Crystals of space group P-6m2: elastic constant C13, formation energy, density and elastic constant C12

For 9 crystals of space group P-6m2, the table gives elastic constant C13, formation energy, density and elastic constant C12 as calculated with MACE-MPA-0 in MACE.

| crystal | C13 (GPa) | formation energy (eV/atom) | density (g/cm³) | C12 (GPa) |
|---|---|---|---|---|
| ZrW4C5 | 251.34 | -0.12 | 13.67 | 259.06 |
| Nb2W3C2N3 | 198.41 | -0.33 | 12.78 | 254.83 |
| Ni2Ir2SiGe | 173.96 | -0.29 | 13.18 | 270.58 |
| ZnGa2SnO6 | 88.15 | -1.52 | 5.80 | 400.84 |
| InNiSn2 | 45.17 | -0.06 | 7.42 | 50.02 |
| Lu3YZr4Hf8 | 42.42 | 0.06 | 10.31 | 64.65 |
| Ca3TaAs2C | 42.31 | -0.32 | 4.83 | 69.57 |
| Gd2Se2S | 11.22 | -1.76 | 5.44 | 66.95 |
| Cs3ICl2 | 8.03 | -1.90 | 3.42 | 9.06 |

ZrW4C5 shows the highest elastic constant C13 here (251.34 GPa), Cs3ICl2 the lowest (8.03 GPa). The elastic constant C13 and the density tend to rise together: a crystal whose elastic constant C13 is higher usually has a higher density. ZnGa2SnO6 runs against this: its elastic constant C13 is higher than that of Lu3YZr4Hf8 (88.15 GPa against 42.42 GPa), yet its density, 5.80 g/cm³, is lower than the 10.31 g/cm³ of Lu3YZr4Hf8.